The table below lists the transverse speed of sound, volume per atom and bulk modulus of 9 crystals that contain arsenic, all calculated with r2SCAN+D3(BJ)-ATM in the unnamed plane-wave code.

| crystal | transverse speed of sound (km/s) | volume per atom (Å³) | bulk modulus (GPa) |
|---|---|---|---|
| GaIn3BiAs3 (Amm2) | 2.0 | 29.03 | 52.71 |
| In4SbAs3 (P-43m) | 2.1 | 29.77 | 54.77 |
| In4SbAsP2 (Pmm2) | 2.4 | 28.27 | 60.18 |
| GaIn3As3P (Amm2) | 2.5 | 26.02 | 65.39 |
| In3AsP2 (Imm2) | 2.5 | 26.34 | 66.73 |
| Al2In2SbAsP2 (Pmm2) | 2.8 | 25.38 | 68.69 |
| Al2SbAs (P3m1) | 3.1 | 25.79 | 65.46 |
| GaAlAs2 (P-4m2) | 3.2 | 22.58 | 76.40 |
| AlGaAsP (I2_12_12_1) | 3.6 | 21.35 | 83.73 |

Crystals with a higher transverse speed of sound tend to have a smaller volume per atom, although the relation is not strict. A case that does not fit is that of In4SbAs3 and GaIn3BiAs3. The transverse speed of sound is 2.1 km/s for In4SbAs3 and 2.0 km/s for GaIn3BiAs3, and the volume per atom is 29.77 Å³ and 29.03 Å³, so the crystal with the higher transverse speed of sound here has the larger volume per atom. The mean transverse speed of sound is 2.4 km/s among the 6 crystals that contain indium and 3.3 km/s among those that do not. Among the crystals in the table, AlGaAsP has the highest transverse speed of sound, at 3.6 km/s, and GaIn3BiAs3 the lowest, at 2.0 km/s.